## Computed degree of spin polarisation near the Fermi level and formation energy of crystals that contain platinum

The table covers 8 crystals that contain platinum. Their degree of spin polarisation near the Fermi level and formation energy were not measured but calculated, using PBEsol as implemented in Quantum ESPRESSO.

```
crystal             degree of spin polarisation (%)  formation energy (eV/atom)
MnFe6Pt (P4/mmm)                              14.06                      0.0211
MnNi3Pt2 (P4/mmm)                             22.83                     −0.0409
MnPt3 (Cu3Au type)                            28.92                     −0.3264
NiCu2Pt (R3m)                                 49.98                     −0.0073
Fe2Ni3Pt3 (P-4m2)                             55.60                     −0.1720
NiAgPt2 (R-3m)                                62.13                     −0.0252
CoPt (P4/mmm)                                 63.92                     −0.0776
CoNi2Pt (R-3m)                                71.56                      0.0266
```

Knowing the formation energy of a crystal here gave no clear indication of its degree of spin polarisation near the Fermi level. Of all entries, CoNi2Pt had the highest formation energy, at 0.0266 eV/atom, and MnPt3 the lowest, at −0.3264 eV/atom.